### Calculated shear modulus, Debye temperature, Poisson's ratio and mean nearest-neighbour distance of crystals of space group Pm

The table lists the shear modulus, Debye temperature, Poisson's ratio and mean nearest-neighbour distance of 14 crystals of space group Pm, calculated with PET-OMat-S in UPET.

| crystal | shear modulus (GPa) | elastic Debye temperature (K) | Poisson's ratio | mean nearest-neighbour distance (Å) |
|---|---|---|---|---|
| Mg2Zn2CdTe5 | 15.6 | 189.3 | 0.32 | 2.7387 |
| Al6As5P | 40.4 | 400.2 | 0.26 | 2.4491 |
| CeYZn2Cu2P4 | 39.6 | 336.9 | 0.30 | 2.4829 |
| ZrNi2IrSi4 | 59.1 | 387.3 | 0.33 | 2.3788 |
| AlGa5SbAs5 | 35.8 | 307.2 | 0.24 | 2.5008 |
| Al2Co5Cu3 | 60.6 | 414.0 | 0.32 | 2.4613 |
| HfTaN | 111.4 | 379.8 | 0.29 | 2.1891 |
| Y2Sc3In3N8 | 104.2 | 577.7 | 0.24 | 2.3077 |
| Al3GaP2N2 | 66.3 | 600.2 | 0.26 | 2.0464 |
| Pd4Si3Ge | 48.4 | 334.3 | 0.34 | 2.4686 |
| MnFe9PdPt | 55.4 | 347.1 | 0.34 | 2.4793 |
| ZrHf2NiSi4 | 53.1 | 341.1 | 0.32 | 2.4962 |
| HfTi7Si8 | 91.9 | 569.3 | 0.24 | 2.4965 |
| Ru4Si3Ge | 97.0 | 470.7 | 0.30 | 2.4573 |

HfTaN has the highest shear modulus in the table (111.4 GPa), and Mg2Zn2CdTe5 has the lowest shear modulus (15.6 GPa). In most cases, the shear modulus is higher where the Debye temperature is higher. Al3GaP2N2 has a higher Debye temperature than HfTaN (600.2 K against 379.8 K). Its shear modulus is nevertheless lower: 66.3 GPa against 111.4 GPa. ZrNi2IrSi4 and HfTaN have nearly the same Debye temperature (387.3 K and 379.8 K) but clearly different shear modulus (59.1 GPa and 111.4 GPa). Mean shear modulus: 94.0 GPa for the 3 crystals that contain nitrogen, 54.3 GPa for the rest.